The elastic constant C12, density of states near the Fermi level and volume per atom of crystals of the Cu3Au type from calculation

Calculations with GPAW at the PBEsol level supply the elastic constant C12, density of states near the Fermi level and volume per atom of the 14 crystals of the Cu3Au type assembled in the table.

<table>
<tr><th>crystal</th><th>C12 (GPa)</th><th>DOS within 0.2 eV of the Fermi level (states/eV per atom)</th><th>volume per atom (Å³)</th></tr>
<tr><td>Mg3In</td><td>30</td><td>0.398</td><td>21.9</td></tr>
<tr><td>Mg3Al</td><td>33</td><td>0.404</td><td>20.6</td></tr>
<tr><td>NaSn3</td><td>37</td><td>0.431</td><td>25.5</td></tr>
<tr><td>Mg3Hg</td><td>39</td><td>0.388</td><td>20.7</td></tr>
<tr><td>Sc3In</td><td>49</td><td>1.778</td><td>22.1</td></tr>
<tr><td>LuGa3</td><td>50</td><td>0.398</td><td>17.8</td></tr>
<tr><td>HfAl3</td><td>73</td><td>0.445</td><td>16.7</td></tr>
<tr><td>Zn3Sb</td><td>77</td><td>0.331</td><td>17.8</td></tr>
<tr><td>TaCd3</td><td>94</td><td>0.352</td><td>18.7</td></tr>
<tr><td>Ag3As</td><td>100</td><td>0.301</td><td>17.0</td></tr>
<tr><td>HfZn3</td><td>101</td><td>0.603</td><td>15.7</td></tr>
<tr><td>CoCu3</td><td>167</td><td>1.009</td><td>11.2</td></tr>
<tr><td>TaRh3</td><td>210</td><td>0.529</td><td>14.3</td></tr>
<tr><td>AgMo3</td><td>213</td><td>0.610</td><td>15.4</td></tr>
</table>

Taken together, the entries show the volume per atom falling as the elastic constant C12 grows in most cases, so that a higher elastic constant C12 mostly goes with a smaller volume per atom. One pair that goes against it is Sc3In and Mg3Al. Although Sc3In has the higher elastic constant C12, 49 GPa compared with 33 GPa, its volume per atom of 22.1 Å³ is larger than the 20.6 Å³ of Mg3Al. Of the crystals in the table, AgMo3 has the highest elastic constant C12, at 213 GPa, while Mg3In has the lowest, at 30 GPa.